## Calculated maximum atomic spin moment and degree of spin polarisation near the Fermi level for crystals that contain cobalt

The following table gives calculated maximum atomic spin moment and degree of spin polarisation near the Fermi level for 12 crystals that contain cobalt. The calculations used PW91 and were carried out with GPAW 26.7.0. Structural relaxation was carried out separately, with PBE, before the properties were computed. The column of mean atomic mass is computed from composition, not from the calculations.

```
crystal     structure  mean atomic mass (u)  max. spin moment of an atom (μB)  degree of spin polarisation (%)
ZrTiCoSi2       I-4m2                 50.84                               0.7                               40
CoPdGe           P3m1                 79.33                               1.0                               31
Co3HgC          Pm-3m                 77.88                               0.5                               54
InCo4Ge         P-6m2                 70.53                               1.3                               64
Mn2CoCuGe2      P-6m2                 62.94                               2.8                               14
FeCo        CsCl type                 57.39                               2.8                               56
Fe7Co            Cmmm                 56.23                               2.5                               23
AlCoNiIr        F-43m                 84.21                               1.3                               58
HfTiCoSi2       I-4m2                 68.29                               0.8                               37
CoNiPd           P3m1                 74.68                               1.9                               72
AlCoNiCu        F-43m                 52.04                               0.9                               61
CoCuPd           P3m1                 76.30                               1.8                               66
```

CoNiPd shows the highest degree of spin polarisation near the Fermi level in the set, 72 %, while Mn2CoCuGe2 shows the lowest, 14 %. No systematic connection between the degree of spin polarisation near the Fermi level and the mean atomic mass is apparent in these data. Separating the 3 crystals that contain nickel from the others gives mean values of the degree of spin polarisation near the Fermi level of 64 % and 43 %, respectively.